The table below lists the formation energy and effective hole mass of 11 crystals that contain gallium, all calculated with PBEsol in VASP 6.6.1.

| crystal | formation energy (eV/atom) | hole mass (mₑ) |
|---|---|---|
| AlGaB2N4 (P1) | -0.92 | 2.0 |
| AlGa3In8P12 (P1) | -0.26 | 0.2 |
| YSc2GaN4 (I-4m2) | -1.43 | 0.3 |
| Al3Ga3Sb5P (Cm) | -0.14 | 0.1 |
| Ga5BP6 (P3m1) | -0.28 | 0.2 |
| Al2GaIn2N5 (Cm) | -0.69 | 0.9 |
| Sc2AlGa4InO12 (P1) | -2.43 | 5.1 |
| Ga3InP4 (R3m) | -0.33 | 0.2 |
| Al3GaHg2Se4 (Cm) | -0.46 | 0.5 |
| Sc4AlGaIn4N10 (Pm) | -0.87 | 0.7 |
| Al3Ga2As4P (I-4m2) | -0.41 | 0.2 |

Across the table, the formation energy was generally lower for crystals whose effective hole mass was larger. Al2GaIn2N5 did not follow this tendency. Its effective hole mass was larger than that of YSc2GaN4 (0.9 mₑ against 0.3 mₑ), yet its formation energy was higher, at -0.69 eV/atom against -1.43 eV/atom. A mean formation energy of -1.58 eV/atom was found for the 3 crystals that contain scandium, and one of -0.44 eV/atom for all others. Of the crystals in the table, Al3Ga3Sb5P had the highest formation energy, at -0.14 eV/atom, and Sc2AlGa4InO12 the lowest formation energy, at -2.43 eV/atom.

Whether all of these crystals can be made was not settled by these calculations. Some of them exist only on paper.